The data set contains 9 crystals that contain phosphorus. For each, the volume per atom and density were calculated with PET-OMat-S, using UPET 0.3.1.

| crystal | structure | volume per atom (Å³) | density (g/cm³) |
|---|---|---|---|
| B3P2N | Imm2 | 9.662 | 3.105 |
| AlInP2 | Pmn2_1 | 23.422 | 3.611 |
| AlGa7P8 | P3m1 | 20.901 | 3.788 |
| AlGaIn2P4 | Fmm2 | 23.450 | 3.985 |
| GaInBP3 | P3m1 | 19.365 | 4.120 |
| In6AsP5 | C222 | 26.960 | 4.715 |
| GaIn2AsP2 | Cc | 25.389 | 4.755 |
| AlGa5PN5 | Cm | 12.891 | 5.116 |
| Hf3P2SeS2 | Amm2 | 20.030 | 7.674 |

Within the table, the density is highest for Hf3P2SeS2, at 7.674 g/cm³, and lowest for B3P2N, at 3.105 g/cm³. In this table, the density and the volume per atom show no clear relation. Density equals the mean atomic mass divided by the volume per atom. With the mass in u and the volume in Å³, multiplying by 1.6605 gives the density in g/cm³. The data set includes crystals that exist only on paper. Whether each of them can be made is not something these calculations reveal.